This brief collects calculated values of substitution energy, maximum gap near the Fermi level and maximum atomic spin moment for 10 point defects in crystals that contain aluminium. All calculations were done with PBE in VASP.

| crystal | crystal structure | defect | substitution energy (eV) | max. gap near the Fermi level (eV) | max. spin moment of an atom (μB) |
|---|---|---|---|---|---|
| AlGaCu2O4 | P-3m1 | Hg-doped, cell of 32 atoms | 1.9 | 0.5 | 0.22 |
| Sc2Al2InN5 | R-3m | Cd-doped, cell of 40 atoms | 5.1 | 0.6 | 0.14 |
| Al2AsP | P-4m2 | Ti-doped, cell of 32 atoms | 0.9 | 0.9 | 0.75 |
| GaAlN2 | R3m | Pb-doped, cell of 28 atoms | 4.4 | 1.3 | 0.17 |
| Al2S3 | P6_1 | As-doped, cell of 30 atoms | 2.5 | 1.4 | 0.30 |
| AlBN2 | P3m1 | Pb-doped, cell of 36 atoms | 8.8 | 2.0 | 0.26 |
| Zn2Al3GaO8 | R-3m | Cu-doped, cell of 28 atoms | 2.6 | 2.3 | 0.62 |
| LaYAl2O6 | R32 | Ti-doped, cell of 40 atoms | 3.9 | 2.4 | 0.91 |
| Al2Ga2SiO8 | Cm | Zn-doped, cell of 26 atoms | 5.9 | 3.0 | 0.16 |
| AlF3 | Cmcm | Cd-doped, cell of 24 atoms | 9.1 | 6.4 | 0.12 |

As a rule, the maximum atomic spin moment is smaller where the substitution energy is higher, though the trend is not strict. The trend does not hold for Ti-doped LaYAl2O6 and Hg-doped AlGaCu2O4. Although Ti-doped LaYAl2O6 has a higher substitution energy (3.9 eV versus 1.9 eV), its maximum atomic spin moment is larger, at 0.91 μB compared with 0.22 μB. Each defect is neutral, and its energy is computed for atoms exchanged with the pure elements.